For 13 crystals that contain gallium I calculated band gaps with PBEsol. The runs were done in VASP 6.6.1, and the results are in the table. The mean atomic mass is not a calculated result. It follows directly from the formula.

```
crystal     structure  mean atomic mass (u)  band gap (eV)
GaIn7N8          P3m1                  61.6           0.00
Ga8Sb3P5        I-4m2                  67.4           0.00
GaInAs2         P-4m2                  83.6           0.00
GaSb3           Fm-3m                 108.8           0.00
GaIn2As3        I-4m2                  87.4           0.00
GaSb            I-4m2                  95.7           0.00
GaInAs2          Ima2                  83.6           0.02
AlGaInBAs4         P1                  65.3           0.09
GaCuSe2            P1                  72.8           0.13
Al3Ga5As8        P3m1                  64.3           0.73
GaInP2           Ima2                  61.6           0.76
Ga7InN8          P3m1                  44.7           1.44
GaN            C222_1                  41.9           1.70
```

There is an inverse tendency between mean atomic mass and band gap. Where the mean atomic mass is higher, the band gap is mostly smaller. The tendency breaks for GaCuSe2 and GaIn7N8. Although the mean atomic mass of GaCuSe2 (72.8 u) is higher than that of GaIn7N8 (61.6 u), the band gap of GaCuSe2 (0.13 eV) is larger than that of GaIn7N8 (0.00 eV). For the 3 entries that contain nitrogen, the average band gap comes to 1.05 eV, and for the remainder to 0.17 eV.